**Table of elastic constant C11, shear modulus and formation energy for crystals that contain aluminium**

This entry collects elastic constant C11, shear modulus and formation energy of 13 crystals that contain aluminium, each obtained with SevenNet-l3i5 in SevenNet 0.13.0.

```
crystal     structure  C11 (GPa)  shear modulus (GPa)  formation energy (eV/atom)
AlGaIn2Sb4        R3m         58                   15                     -0.1178
Ta3Al3N8          P-6        160                   34                     -1.0841
NbAl10W          P312        164                   36                     -0.2060
AlGaCoPd         P4mm        223                   36                     -0.6004
TaAl10W          P312        173                   39                     -0.1890
AlNi4Si         P-6m2        283                   41                     -0.5271
Ta2Al8NiCu     P4/mmm        139                   47                     -0.1423
TaAl2Cu        P4/mmm        195                   50                     -0.2563
TiAlPtW          P4mm        233                   62                     -0.5566
TiAlN2          P-4m2        319                   68                     -1.3124
Ti3V3Al2C4       P3m1        288                   80                     -0.6896
Nb2Al3C4     P6_3/mmc        369                   92                     -0.3222
Sr2TaAlO6      P4/mcc        290                   94                     -3.0286
```

The elastic constant C11 of Nb2Al3C4, 369 GPa, is the highest elastic constant C11 listed, while that of AlGaIn2Sb4, 58 GPa, is the lowest elastic constant C11. A higher elastic constant C11 generally goes with a higher shear modulus across these crystals. Compare AlGaCoPd with Ta2Al8NiCu: the elastic constant C11 is 223 GPa against 139 GPa, while the shear modulus is 36 GPa against 47 GPa, so the shear modulus of AlGaCoPd is lower despite its higher elastic constant C11.

The calculations cover crystals that may never have been made. They do not show which of them can be prepared.